### Crystals of two elements: minimum direct gap and mean nearest-neighbour distance

For 10 crystals of two elements, the minimum direct gap and mean nearest-neighbour distance below were computed with r2SCAN using the unnamed plane-wave code. Unlike the other columns, the mean atomic mass is fixed by the formula.

| crystal | structure | minimum direct gap (eV) | mean atomic mass (u) | mean nearest-neighbour distance (Å) |
|---|---|---|---|---|
| HfS2 | Pca2_1 | 1.770 | 80.9 | 2.5262 |
| PbF3 | Fm-3m | 3.021 | 66.0 | 2.1223 |
| RuP2 | Pnnm | 1.127 | 54.3 | 2.2768 |
| ZrS2 | I4_1/amd | 1.178 | 51.8 | 2.5429 |
| Al2Ru | Fddd | 1.337 | 51.7 | 2.5697 |
| Cu3N | ReO3 type | 0.815 | 51.2 | 1.8934 |
| Si2Ge | P-3m1 | 1.314 | 42.9 | 2.3792 |
| Ca2Si | Pnma | 0.533 | 36.1 | 3.0230 |
| GeF3 | Fm-3m | 4.889 | 32.4 | 1.8568 |
| SnC7 | R3 | 1.176 | 25.3 | 1.6208 |

- Sorting by minimum direct gap gives no clear order in mean atomic mass.
- The largest minimum direct gap belongs to GeF3 (4.889 eV), the smallest to Ca2Si (0.533 eV).
- With minimum direct gap 1.178 eV for ZrS2 and 1.176 eV for SnC7, the two are close, yet their mean atomic masses differ clearly: 51.8 u against 25.3 u.